**Layer spacing and mean nearest-neighbour distance for a set of sheets that contain platinum**

This table summarizes layer spacing and mean nearest-neighbour distance of 8 sheets that contain platinum, as computed at the r2SCAN+D3(BJ) level with VASP.

| crystal | layer spacing (Å) | mean nearest-neighbour distance (Å) |
|---|---|---|
| Zr2PtSnS8 | 5.81 | 2.4663 |
| Pt4SeS7 | 5.20 | 2.3937 |
| Pt2SnS6 | 5.73 | 2.4082 |
| TiPtTeSe3 | 6.13 | 2.5059 |
| Tl2Pt4Bi3I3 | 6.10 | 2.7542 |
| ZrPtSn2Se8 | 6.22 | 2.5814 |
| PtO2 | 4.14 | 2.0342 |
| ZrPt2Te3Se3 | 6.16 | 2.5926 |

Where the mean nearest-neighbour distance is larger, the layer spacing is usually larger too. Compared with ZrPtSn2Se8, Tl2Pt4Bi3I3 has a larger mean nearest-neighbour distance (2.7542 Å versus 2.5814 Å) and yet a smaller layer spacing (6.10 Å versus 6.22 Å). Across the set, mean nearest-neighbour distance spans 2.0342 Å (PtO2) to 2.7542 Å (Tl2Pt4Bi3I3).